The table lists gap between filled and empty levels and substitution energy for 8 point defects in crystals that contain silicon. All values were calculated at the r2SCAN+rVV10 level with the unnamed plane-wave code.

| crystal | crystal structure | defect | gap between filled and empty levels (eV) | substitution energy (eV) |
|---|---|---|---|---|
| HfSiO4 | I4_1/amd | Ru-doped, cell of 48 atoms | 1.39 | 11.0 |
| CdSiP2 | I-42d | Se-doped, cell of 40 atoms | 1.38 | 2.3 |
| ZnAg2SiO4 | Pc | Cd-doped, cell of 32 atoms | 0.81 | 1.0 |
| TiFe4Si3 | P4/mmm | Sn-doped, cell of 32 atoms | 0.16 | 3.0 |
| Co3IrSi4 | R3 | Au-doped, cell of 32 atoms | 0.00 | 3.0 |
| SiS2 | CdI2 type | Br-doped, cell of 54 atoms | 0.00 | 0.7 |
| SiSn6O8 | F-43m | Fe-doped, cell of 60 atoms | 0.00 | 4.6 |
| CoSi | P2_13 | In-doped, cell of 32 atoms | 0.00 | 5.0 |

The largest value of substitution energy belongs to Ru-doped HfSiO4 (11.0 eV), the smallest to Br-doped SiS2 (0.7 eV). In this table, gap between filled and empty levels does not follow substitution energy in any clear way.

All defects are neutral, and defect energies are given relative to the pure elements as the source and sink of atoms.